Calculated longitudinal speed of sound and static permittivity of crystals that contain cadmium

For 14 crystals that contain cadmium, the longitudinal speed of sound and static permittivity given below were obtained from PBEsol calculations carried out in VASP 6.6.1.

```
crystal,structure,longitudinal speed of sound (km/s),static relative permittivity
Be3CdTe4,Cm,4.10,9.4
BaCdF4,R-3m,4.22,15.1
MgCd3SeS3,R3m,4.25,9.1
MgZnCd2S4,Pm,4.72,8.6
CdF2,fluorite,4.89,8.2
MgZnCdS3,P3m1,4.97,8.5
MgZnCdS3,C222_1,5.01,8.4
ZnCdF4,Cmmm,5.09,7.8
Mg2ZnCdS4,P3m1,5.19,8.0
Be4CdSe4S,Imm2,5.39,8.7
Mg2ZnCdO4,P-4m2,5.99,8.1
Mg2ZnCdO4,Pm,5.99,7.9
Cd2SiGeO6,R3,6.33,12.8
ZnCdSi2O6,R3,6.33,14.0
```

Static permittivity and longitudinal speed of sound do not appear to be related in any clear way here.